# Calculated change in volume per atom and distance to the site's neighbours of point defects in crystals that contain molybdenum

rVV10 calculations in the unnamed code gave the change in volume per atom and distance to the site's neighbours listed here for 9 point defects in crystals that contain molybdenum.

```
crystal,crystal structure,defect,change in volume (%),mean distance to neighbours (Å)
MoTe2,P6_3/mmc,"Bi-doped, cell of 24 atoms",5.3,3.1029
WMoO6,Pm,"Nb-doped, cell of 32 atoms",0.5,1.9659
MoO3,Pnma,12.5% V,-0.7,1.8050
MoS2,P6_3/mmc,12.5% Hf,2.0,2.5105
Mo2Te3Se,P3m1,16.7% Sb,-1.6,2.8426
Mo2TeSeS2,P3m1,"N-doped, cell of 36 atoms",-1.0,2.0104
Mo4Te4Se3S,P3m1,"As-doped, cell of 36 atoms",-1.2,2.5846
WMoSe4,P-6m2,"N-doped, cell of 24 atoms",-1.4,2.0095
WMo3O12,Pm,8.33% P,10.0,2.2767
```

The largest change in volume per atom belongs to WMo3O12 with 8.33% P (10.0 %), the smallest to Mo2Te3Se with 16.7% Sb (-1.6 %). No clear link between change in volume per atom and distance to the site's neighbours appears in these values. The 4 crystals that contain selenium have a mean change in volume per atom of -1.3 %, the others one of 3.4 %.